Table of crystals of space group P-3m1 with elastic constant C12, maximum zone-centre phonon frequency without LO shift and shear modulus

I computed elastic constant C12, maximum zone-centre phonon frequency without LO shift and shear modulus for 6 crystals of space group P-3m1 with PET-MAD-S 1.6, using UPET. The results are in the table.

```
crystal  C12 (GPa)  max. phonon at Γ, no LO shift (cm⁻¹)  shear modulus (GPa)
Ag2AuSn       73.3                                 158.3                 18.8
NbAl5         89.1                                 376.0                 20.1
TiAlMoC       69.4                                 630.6                110.2
W2MoO9       105.9                                 970.3                115.9
Sc2GaN3      135.6                                 696.3                122.3
TiMoN2       140.3                                 553.1                181.0
```

Crystals with a higher shear modulus mostly have a higher elastic constant C12 too. One exception: TiAlMoC has a higher shear modulus than Ag2AuSn, 110.2 GPa against 18.8 GPa, but its elastic constant C12 is lower, 69.4 GPa against 73.3 GPa. The shear modulus is highest for TiMoN2, with 181.0 GPa, and lowest for Ag2AuSn, with 18.8 GPa. I split the table: 3 crystals contain molybdenum, with a mean shear modulus of 135.7 GPa. The rest have a mean of 53.7 GPa.